For 7 crystals with the cubic perovskite structure, the minimum direct gap, electronic permittivity and lattice parameter a were calculated with PBEsol using Quantum ESPRESSO, and the results are collected in the following table.

| crystal | minimum direct gap (eV) | electronic relative permittivity | a (Å) |
|---|---|---|---|
| TaAgO3 | 2.20 | 6.7 | 3.9535 |
| CsSrH3 | 2.53 | 3.4 | 4.7975 |
| CsCaH3 | 2.88 | 3.7 | 4.5375 |
| SrZrO3 | 3.58 | 4.6 | 4.1300 |
| RbCdF3 | 4.60 | 2.5 | 4.4184 |
| RbZnF3 | 5.16 | 2.6 | 4.1043 |
| NaMgF3 | 6.47 | 2.0 | 3.9070 |

In most cases, a crystal with a higher electronic permittivity has a smaller minimum direct gap. For SrZrO3 and CsSrH3 the tendency does not hold. With 4.6, the electronic permittivity of SrZrO3 is higher than the 3.4 of CsSrH3, yet its minimum direct gap, 3.58 eV, is larger than 2.53 eV.